# Distance to the site's neighbours and change in volume per atom of point defects in crystals that contain sulfur

This table holds calculated distance to the site's neighbours and change in volume per atom of 11 point defects in crystals that contain sulfur. Method: PET-OMat-S+D3(BJ), program: UPET.

\begin{tabular}{lrrrr}
\hline
crystal & crystal structure & defect & mean distance to neighbours (Å) & change in volume (\%) \\
\hline
GaS & R-3m & 7.14\% C & 1.94 & -2.2 \\
Mg4Te3S & P3m1 & Se-doped, cell of 32 atoms & 2.57 & -1.6 \\
ZrTiSeS3 & P3m1 & Hf-doped, cell of 24 atoms & 2.52 & -0.1 \\
GaIn3Se2S2 & P3m1 & Al-doped, −3\% biaxial strain in the (0001) plane, cell of 32 atoms & 2.49 & 0.0 \\
MoS2 & P6\_3/mmc & W-doped, +1.5\% biaxial strain in the (0001) plane, cell of 24 atoms & 2.41 & 0.1 \\
Al2SeS & P-6m2 & Cl-doped, cell of 72 atoms & 2.51 & 0.3 \\
WMoTe2S2 & Cm & Al-doped, cell of 36 atoms & 2.64 & 0.4 \\
ZrHfTiS6 & P3m1 & Se-doped, cell of 36 atoms & 2.58 & 0.6 \\
Pt3SnSe2S6 & P3m1 & I-doped, cell of 36 atoms & 2.68 & 1.5 \\
Sn2SeS3 & P3m1 & 25\% Bi & 3.26 & 1.5 \\
Zn6SeS5 & P3m1 & In-doped, cell of 36 atoms & 2.53 & 1.6 \\
\hline
\end{tabular}

The largest distance to the site's neighbours belongs to Sn2SeS3 with 25% Bi (3.26 Å), the smallest to GaS with 7.14% C (1.94 Å). Where the change in volume per atom is larger, the distance to the site's neighbours is usually larger too. An exception: W-doped MoS2 has a larger change in volume per atom than Se-doped Mg4Te3S (0.1 % against -1.6 %), while its distance to the site's neighbours is smaller (2.41 Å against 2.57 Å). The tendency also fails for In-doped Zn6SeS5 and Al-doped WMoTe2S2. With 1.6 % against 0.4 %, In-doped Zn6SeS5 has the larger change in volume per atom, while its distance to the site's neighbours is smaller: 2.53 Å against 2.64 Å.